Calculated maximum gap near the Fermi level and distance to the site's neighbours of point defects in crystals that contain aluminium

Below are the maximum gap near the Fermi level and distance to the site's neighbours of 11 point defects in crystals that contain aluminium. The values are results of PBEsol calculations carried out with VASP.

| crystal | crystal structure | defect | max. gap near the Fermi level (eV) | mean distance to neighbours (Å) |
|---|---|---|---|---|
| YAlO3 | R-3c | 12.5% Cd | 4.45 | 2.141 |
| Al2SiO5 | Pnma | In-doped, cell of 32 atoms | 4.09 | 1.993 |
| GaAl3N4 | P3m1 | In-doped, cell of 32 atoms | 2.75 | 2.084 |
| AlGa3O6 | Cm | 16.7% Zn | 2.60 | 2.068 |
| AlGa2N3 | I-4m2 | Mg-doped, cell of 30 atoms | 2.38 | 2.050 |
| Al6As5P | Cm | Ga-doped, cell of 36 atoms | 1.33 | 2.443 |
| Al5As4P | I-4m2 | Sn-doped, cell of 50 atoms | 1.33 | 2.603 |
| YScAl2N4 | C2 | Mg-doped, cell of 32 atoms | 1.14 | 2.213 |
| Al4SbP3 | Cm | Ga-doped, cell of 32 atoms | 0.59 | 2.426 |
| Al5InSb6 | Pm | 16.7% Sn | 0.47 | 2.701 |
| AlInAsP | Pmm2 | Ge-doped, cell of 24 atoms | 0.20 | 2.424 |

There is a tendency for the distance to the site's neighbours to be smaller in crystals whose maximum gap near the Fermi level is larger. The trend is broken by YAlO3 with 12.5% Cd and Mg-doped AlGa2N3. With 4.45 eV, YAlO3 with 12.5% Cd has a larger maximum gap near the Fermi level than Mg-doped AlGa2N3 with 2.38 eV, but the distance to the site's neighbours of YAlO3 with 12.5% Cd (2.141 Å) is larger than that of Mg-doped AlGa2N3 (2.050 Å). The 3 crystals that contain oxygen have a mean distance to the site's neighbours of 2.067 Å. For the others, the mean is 2.368 Å. With 2.701 Å, Al5InSb6 with 16.7% Sn has the largest distance to the site's neighbours in the table, while In-doped Al2SiO5 has the smallest, 1.993 Å.